Table of density and mean nearest-neighbour distance for crystals that contain tin

We ran WC calculations in SIESTA for 8 crystals that contain tin. The table shows the resulting density and mean nearest-neighbour distance. The mean atomic mass does not come from the calculations. You can get it from the formula alone.

```
crystal    structure  density (g/cm³)  mean nearest-neighbour distance (Å)  mean atomic mass (u)
K2SnCl6        Fm-3m            2.834                                 2.69                 45.51
Ni3Ag3Sn2         Pm            9.799                                 2.60                 92.14
SnTe             R3m            6.463                                 3.13                123.16
Na2MgSn     P6_3/mmc            2.837                                 3.11                 47.25
Ge5Sn2Te7       C2/m            6.303                                 2.99                106.70
Si3Ge5Sn2      I-4m2            4.644                                 2.50                 68.48
SnSeSN2        I-4m2            5.303                                 2.15                 51.55
Cu2SnS3           Cc            4.770                                 2.30                 57.00
```

The density spans from 2.834 g/cm³ for K2SnCl6 to 9.799 g/cm³ for Ni3Ag3Sn2. As a rule, a higher density comes with a higher mean atomic mass. There may be exceptions.

The trend is not strict. For SnSeSN2 the density is 5.303 g/cm³, for Si3Ge5Sn2 it is 4.644 g/cm³. So SnSeSN2 has the higher density. But the mean atomic mass of SnSeSN2 (51.55 u) is lower than that of Si3Ge5Sn2 (68.48 u). Why is Si3Ge5Sn2 less dense than SnSeSN2? Its atoms are heavier, but they take up more room: 24.5 Å³ against 16.1 Å³. Density is mean atomic mass divided by volume per atom. So the larger volume explains it.